### Table of surface energy and mean nearest-neighbour distance for films with (010) faces that contain oxygen

We ran MACE-MPA-0 calculations in MACE on 10 films with (010) faces that contain oxygen, and the table shows the resulting surface energy and mean nearest-neighbour distance.

\begin{tabular}{lrrrr}
\hline
crystal & crystal structure & film & surface energy (J/m²) & mean nearest-neighbour distance (Å) \\
\hline
Cd2SnO4(010) & Pbam & 10.1 Å & 0.8 & 2.14 \\
ZrO2(010) & P2\_1/c & 10.4 Å & 2.1 & 2.06 \\
Mg3ZnO4(010) & C2/m & 4.5 Å & 1.9 & 2.06 \\
SrTaNO2(010) & Pmc2\_1 & 11.5 Å & 1.4 & 2.05 \\
Ag3O4(010) & P2\_1/c & 13.8 Å & 0.7 & 2.04 \\
Cd2SiO4(010) & Pbam & 9.7 Å & 1.1 & 1.93 \\
CaTi2O5(010) & Pmmn & 17.6 Å & 0.6 & 1.89 \\
ScAl2InO6(010) & P2\_1/c & 7.7 Å & 1.0 & 1.82 \\
PbCO3(010) & Pnma & 5.2 Å & 0.3 & 1.51 \\
SiCO4(010) & Cc & 11.7 Å & 0.5 & 1.40 \\
\hline
\end{tabular}

Sorting the table by surface energy shows the mean nearest-neighbour distance mostly rising with it, so crystals with a higher surface energy usually have a larger mean nearest-neighbour distance. The tendency does not hold for SrTaNO2(010) and Cd2SnO4(010). Although the surface energy of SrTaNO2(010) is higher (1.4 J/m² against 0.8 J/m²), its mean nearest-neighbour distance is smaller than that of Cd2SnO4(010) (2.05 Å against 2.14 Å). Looking at the mean nearest-neighbour distance, the values span from 1.40 Å for SiCO4(010) to 2.14 Å for Cd2SnO4(010).